Using GPAW at the HSE06@PBE level, we obtained the minimum direct gaps of 11 crystals that contain tin, as listed below. For the geometries, we relied on an earlier relaxation with r2SCAN. The mean atomic mass is not a calculated quantity but follows directly from the chemical formula.

| crystal | structure | mean atomic mass (u) | minimum direct gap (eV) |
|---|---|---|---|
| SnSiO4 | Pmma | 35.13 | 4.2 |
| Si2Ge3SnN8 | Pm | 36.06 | 3.7 |
| Zn2SiSnO6 | R3 | 37.35 | 4.0 |
| Li2WSnO6 | R3 | 41.24 | 4.8 |
| HfSnO4 | Cmmm | 60.20 | 4.2 |
| Sn2SeO3 | R-3m | 60.73 | 2.7 |
| CsSnF3 | R3c | 61.72 | 4.8 |
| HfSnS3O | Cm | 68.23 | 1.4 |
| SiSn | P-6m2 | 73.40 | 0.6 |
| SnSe2 | Fd-3m | 92.22 | 1.2 |
| CsRbSnI5Cl | Imm2 | 111.89 | 1.1 |

Crystals with a larger minimum direct gap tend to have a lower mean atomic mass. For CsSnF3 and Si2Ge3SnN8, the trend does not hold: the minimum direct gap is 4.8 eV for CsSnF3 and 3.7 eV for Si2Ge3SnN8, whereas the mean atomic mass is 61.72 u and 36.06 u, respectively, so the mean atomic mass of CsSnF3 is higher.